Calculations with WC in GPAW were made for 8 crystals that contain aluminium, and the effective hole mass, shear modulus, bulk modulus and elastic constant C11 obtained from them are listed below.

| crystal | structure | hole mass (mₑ) | shear modulus (GPa) | bulk modulus (GPa) | C11 (GPa) |
|---|---|---|---|---|---|
| AlB2AsP2 | I-4m2 | 0.282 | 88.2 | 124 | 254.6 |
| AlP | wurtzite | 0.435 | 44.1 | 87 | 152.4 |
| Al3AsP2 | I-4m2 | 0.305 | 43.5 | 82 | 149.2 |
| AlGaB2As4 | P-42m | 0.196 | 63.0 | 97 | 148.9 |
| Al3AsP2 | P3m1 | 0.306 | 43.5 | 82 | 148.8 |
| Al3As2P | P3m1 | 0.267 | 41.4 | 77 | 140.6 |
| Al2SbAs | P-4m2 | 0.187 | 33.5 | 62 | 113.8 |
| GaAlSb2 | P-4m2 | 0.095 | 30.1 | 54 | 99.5 |

In most cases, a crystal with a higher elastic constant C11 than another also had a larger effective hole mass. An exception was found in AlB2AsP2 and Al3AsP2 (P3m1). Although the elastic constant C11 was higher for AlB2AsP2 (254.6 GPa) than for Al3AsP2 (P3m1) (148.8 GPa), the effective hole mass of AlB2AsP2 was smaller: 0.282 mₑ against 0.306 mₑ. Crystals that contain phosphorus, of which there were 5, had a mean effective hole mass of 0.319 mₑ, compared with 0.159 mₑ for all others. Of all the crystals listed, AlP had the largest effective hole mass and GaAlSb2 the smallest.